Calculations were carried out with VASP at the PBE level for 8 cadmium vacancies. The outward shift of the neighbours and maximum shift of a host atom obtained are listed below.

| crystal | crystal structure | defect | mean outward shift of neighbours (Å) | max. shift of a host atom (Å) |
|---|---|---|---|---|
| MgZn3Cd2O6 | P3m1 | Cd vacancy (site 2 of 2), cell of 35 atoms | 0.08 | 0.21 |
| MgZnCd2Se4 | I-4 | Cd vacancy (site 2 of 2), cell of 31 atoms | -0.03 | 0.08 |
| CdS | zinc blende | Cd vacancy, cell of 31 atoms | -0.07 | 0.07 |
| Cd4Se3S | P-43m | Cd vacancy, cell of 31 atoms | -0.14 | 0.19 |
| Cd3SeS2 | P3m1 | Cd vacancy (next to 1 S and 3 Se), cell of 23 atoms | -0.15 | 0.18 |
| Zn2CdS3 | P3m1 | Cd vacancy (site 1 of 2), cell of 35 atoms | -0.18 | 0.24 |
| MgZnCdTe3 | P3m1 | Cd vacancy, cell of 23 atoms | -0.22 | 0.25 |
| HgCdTe2 | R3m | Cd vacancy, cell of 27 atoms | -0.23 | 0.29 |

Where the outward shift of the neighbours is larger, the maximum shift of a host atom is mostly smaller. A departure from this tendency is seen for the Cd vacancy in MgZn3Cd2O6 and the Cd vacancy in CdS. Although the outward shift of the neighbours of the Cd vacancy in MgZn3Cd2O6 (0.08 Å) is larger than that of the Cd vacancy in CdS (-0.07 Å), its maximum shift of a host atom is larger, at 0.21 Å against 0.07 Å. For the 3 entries that contain magnesium, the outward shift of the neighbours averages -0.06 Å. The remaining entries average -0.15 Å. Among the crystals listed, the outward shift of the neighbours is largest for the Cd vacancy in MgZn3Cd2O6, at 0.08 Å, and smallest for the Cd vacancy in HgCdTe2, at -0.23 Å.